**Films that contain arsenic: calculated minimum direct gap, electron affinity and ionisation energy**

The values of minimum direct gap, electron affinity and ionisation energy below were calculated, not measured. They cover 7 films that contain arsenic and were obtained with revPBE in PySCF. Before these calculations, the structures had been relaxed with PBE.

```
crystal	crystal structure	film	minimum direct gap (eV)	electron affinity (eV)	ionisation energy (eV)
Al2GaAs2P(010)	–	12 Å, P at the surface	1.556	4.08	5.22
Al2GaSbAs2(010)	–	12 Å, Sb at the surface	0.996	3.82	4.49
AlInAsP(11-20)	P3m1	10.3 Å	1.434	3.81	5.12
GaInAsN(11-20)	P3m1	3.8 Å	1.810	3.50	5.25
Al2GaSb2As(11-20)	P3m1	4.3 Å	1.595	3.48	5.07
Al2GaAs3(010)	–	12 Å, As at the surface	1.550	3.82	4.98
InAs(110)	zinc blende	15.3 Å	0.445	4.23	4.68
```

Of all entries, InAs(110) has the largest electron affinity (4.23 eV). Al2GaSb2As(11-20) has the smallest (3.48 eV). Sorting by the minimum direct gap roughly sorts the crystals by the electron affinity in reverse. One exception involves Al2GaAs2P(010) and AlInAsP(11-20). Of the two, Al2GaAs2P(010) has the larger minimum direct gap, 1.556 eV to 1.434 eV. Its electron affinity, at 4.08 eV, is larger than the 3.81 eV of AlInAsP(11-20).